Results for crystals that contain tin: elastic constant C12, elastic constant C44 and Young's modulus

In the table, calculated values of the elastic constant C12, elastic constant C44 and Young's modulus are given for 19 crystals that contain tin. The calculations were performed with UPET 0.3.1 at the PET-MAD-S 1.6 level. The column for the mean atomic mass is given by the formula and does not depend on the calculations.

| crystal | structure | C12 (GPa) | mean atomic mass (u) | C44 (GPa) | Young's modulus (GPa) |
|---|---|---|---|---|---|
| CuAuSn2 | R-3 | 77.4 | 124.5 | 28.42 | 65.66 |
| Cs2GeSnI6 | P4/mmm | 5.8 | 121.9 | 6.47 | 23.75 |
| RuSn2 | I4/mcm | 68.9 | 112.8 | 49.98 | 135.62 |
| Ag3Pd3Sn2 | R3m | 94.8 | 110.0 | 20.80 | 59.12 |
| CdSnTeSe | P3m1 | 50.4 | 109.4 | 11.57 | 17.06 |
| Ge2Sn9C | P3m1 | 36.3 | 102.1 | 17.60 | 49.21 |
| SiGeSn6 | P-4m2 | 23.4 | 101.6 | 28.85 | 56.47 |
| Cu4AuSn | F-43m | 94.6 | 95.0 | 41.09 | 98.87 |
| Ge3Sn | P-4m2 | 26.7 | 84.1 | 35.58 | 73.24 |
| Si4GeSn5 | R3m | 34.4 | 77.9 | 23.81 | 68.29 |
| BeCuSn2As4 | I-4 | 51.3 | 76.2 | 42.06 | 77.13 |
| GeSnO3 | cubic perovskite | 105.2 | 47.9 | 62.28 | 206.75 |
| Si7Ge2Sn | R3m | 46.5 | 46.1 | 39.93 | 113.39 |
| SiSnC2 | I-42d | 114.0 | 42.7 | 180.71 | 317.41 |
| Ge5SnN8 | F-43m | 166.4 | 42.4 | 200.76 | 349.42 |
| Si4GeSnC2 | P3m1 | 63.1 | 41.0 | 49.72 | 150.19 |
| Si7Sn | P-43m | 55.7 | 39.4 | 57.63 | 117.46 |
| Mg4SnN4 | P-43m | 56.8 | 30.2 | 90.14 | 214.15 |
| Si4GeSnN8 | R3m | 125.0 | 29.7 | 194.24 | 494.89 |

Of all entries, Ge5SnN8 has the highest elastic constant C12 and Cs2GeSnI6 the lowest, with 166.4 GPa and 5.8 GPa respectively. Crystals with a higher elastic constant C12 tend to have a higher Young's modulus as well. Ag3Pd3Sn2 goes against this: its elastic constant C12 is higher than that of Si7Ge2Sn (94.8 GPa against 46.5 GPa), yet its Young's modulus is lower (59.12 GPa against 113.39 GPa). For the 3 entries that contain nitrogen, the elastic constant C12 averages 116.1 GPa. The remaining entries average 59.3 GPa.